Here 10 crystals of space group P3m1 are listed with volumes per atom. These values were calculated in MACE with MACE-MPA-0. The mean atomic mass is not a calculated result. It follows from the formula.

| crystal | volume per atom (Å³) | mean atomic mass (u) |
|---|---|---|
| AlGaIn2P4 | 23.73 | 56.28 |
| ZnCdO2 | 14.58 | 52.45 |
| Ga2InAs2P | 24.71 | 72.51 |
| InCu | 19.06 | 89.18 |
| GdYO3 | 14.14 | 58.83 |
| Ca3SiS | 29.15 | 36.08 |
| ZnPbSeS | 28.37 | 95.90 |
| CaAlCdSi2 | 22.61 | 47.13 |
| Ce2YScO6 | 14.05 | 51.01 |
| Zn2SeS | 22.01 | 60.45 |

Across this table, knowing the mean atomic mass of a crystal says little about its volume per atom. Split the table by whether the crystals contain oxygen. The 3 that do have a mean volume per atom of 14.26 Å³. The others have a mean of 24.23 Å³.